### Work function and density of states near the Fermi level for films that contain platinum

The data cover 8 films that contain platinum. Their work function and density of states near the Fermi level were computed in the unnamed plane-wave code at the r2SCAN+rVV10 level. The structures used here come from an earlier relaxation with r2SCAN.

| crystal | crystal structure | film | work function (eV) | DOS within 0.2 eV of the Fermi level (states/eV per atom) |
|---|---|---|---|---|
| Al6Ni2CuPt(11-20) | P3m1 | 8.2 Å | 4.86 | 0.365 |
| Sc2Pt3Si2(010) | Pbam | 13.0 Å | 3.73 | 0.386 |
| NiPt3Si4(010) | P2_1/m | 5.3 Å | 4.81 | 0.422 |
| Al5Ni2PtRu2(110) | P4/mmm | 8.5 Å | 4.88 | 0.436 |
| Fe3Pt(311) | Cu3Au type | 5.5 Å | 4.42 | 0.673 |
| Ni4PdPt2(11-20) | R3m | 6.6 Å | 4.72 | 0.717 |
| AgAu2Pt3(100) | C2 | 9.3 Å | 5.53 | 0.737 |
| Ti2NiPtSi2(100) | Pmn2_1 | 5.6 Å | 4.62 | 0.884 |

The largest work function in the table belongs to AgAu2Pt3(100), at 5.53 eV. The smallest belongs to Sc2Pt3Si2(010), at 3.73 eV. In this table, the density of states near the Fermi level does not follow the work function in any clear way.